## Results for crystals that contain hafnium: densities of states near the Fermi level

Calculations with PW91 in VASP 6.6.1 have given us the densities of states near the Fermi level of 10 crystals that contain hafnium, which are set out in the table below. All calculations start from structures that had previously been relaxed with PBE. The column for mean atomic mass is derived from the formulas alone and required no calculation.

| crystal | structure | DOS within 0.2 eV of the Fermi level (states/eV per atom) | mean atomic mass (u) |
|---|---|---|---|
| Zr2HfTiN4 | Pmm2 | 0.4 | 58.10 |
| HfTaO4 | R-3m | 0.9 | 70.57 |
| Zr2Hf3N5 | Immm | 0.3 | 78.80 |
| Hf3Mo2N5 | Immm | 0.4 | 79.74 |
| Hf3Ru2N5 | Immm | 0.2 | 80.76 |
| Hf4NbC5 | R-3m | 0.2 | 86.69 |
| ZrHf3Si4 | Pmm2 | 0.4 | 92.38 |
| Hf4Al2CN | P-3m1 | 0.4 | 99.24 |
| Hf3Ge2SnC2 | P3m1 | 0.5 | 102.93 |
| Hf4Cr2CN | P-3m1 | 0.6 | 105.50 |

Within this set, the mean atomic mass does not follow the density of states near the Fermi level in any recognisable way.